The table lists 7 point defects in crystals that contain oxygen with their gap between filled and empty levels and maximum atomic spin moment, calculated with PBEsol in CP2K 2026.2. All structures were taken after a relaxation with r2SCAN.

| crystal | crystal structure | defect | gap between filled and empty levels (eV) | max. spin moment of an atom (μB) |
|---|---|---|---|---|
| Nb2O5 | Pbam | Sn-doped, cell of 28 atoms | 0.5 | 0.635 |
| CaCO3 | R-3c | Ca vacancy, cell of 39 atoms | 0.0 | 0.175 |
| HfSnO4 | Pmn2_1 | 6.25% N | 0.7 | 0.919 |
| HfTiAl4O10 | Amm2 | 10% N | 0.0 | 0.726 |
| SiCO4 | I4_1md | 12.5% Ga | 0.1 | 0.463 |
| Ta2NbSbO10 | Cm | 10% N | 0.6 | 0.846 |
| Al2GaInO6 | Cm | F interstitial, cell of 31 atoms | 0.4 | 0.555 |

A larger maximum atomic spin moment tends to go with a larger gap between filled and empty levels in this table. The tendency does not hold for HfTiAl4O10 with 10% N and the F interstitial in Al2GaInO6. Although HfTiAl4O10 with 10% N has the larger maximum atomic spin moment, 0.726 μB compared with 0.555 μB, its gap between filled and empty levels of 0.0 eV is smaller than the 0.4 eV of the F interstitial in Al2GaInO6.